Crystals that contain germanium: calculated density of states near the Fermi level, mean nearest-neighbour distance and formation energy

The following table contains calculated values of the density of states near the Fermi level, mean nearest-neighbour distance and formation energy for 12 crystals that contain germanium. The calculations were performed in the unnamed plane-wave code with r2SCAN. The mean atomic mass listed in the table is obtained from the formula and not from the calculations.

| crystal | structure | DOS within 0.2 eV of the Fermi level (states/eV per atom) | mean nearest-neighbour distance (Å) | mean atomic mass (u) | formation energy (eV/atom) |
|---|---|---|---|---|---|
| YPt2Ge2 | P4/nmm | 0.492 | 2.623 | 124.9 | -0.94 |
| WMoSi2Ge2 | P4mm | 0.097 | 2.618 | 80.2 | -0.16 |
| Pt5Si3Ge2 | P4/mmm | 0.343 | 2.595 | 120.5 | -0.13 |
| VIrRuGe | P4mm | 0.767 | 2.589 | 104.2 | -0.24 |
| CdGeSbP | R3m | 0.466 | 2.552 | 84.4 | 0.18 |
| TiWSi2Ge2 | F222 | 0.336 | 2.530 | 72.2 | -0.22 |
| CuGeAsTe | R3m | 0.266 | 2.438 | 84.7 | -0.06 |
| RuSiGe | P4/nmm | 0.273 | 2.419 | 67.3 | -0.27 |
| NiRuGe | P4/nmm | 0.522 | 2.406 | 77.5 | -0.13 |
| Ni5Si3Ge2 | C2/m | 0.467 | 2.338 | 52.3 | -0.18 |
| Si3Ge3Pb2C2 | R3m | 0.181 | 2.189 | 74.1 | 0.50 |
| NbGeO4 | Cmmm | 0.223 | 1.911 | 38.3 | -2.29 |

The largest mean nearest-neighbour distance in the table belongs to YPt2Ge2 (2.623 Å). The smallest belongs to NbGeO4 (1.911 Å). The data indicate that mean atomic mass and mean nearest-neighbour distance tend to increase together. A higher mean atomic mass is mostly accompanied by a larger mean nearest-neighbour distance. The tendency is not followed by VIrRuGe and WMoSi2Ge2. Here VIrRuGe has the higher mean atomic mass, 104.2 u compared with 80.2 u, while its mean nearest-neighbour distance of 2.589 Å is smaller than the value of 2.618 Å for WMoSi2Ge2.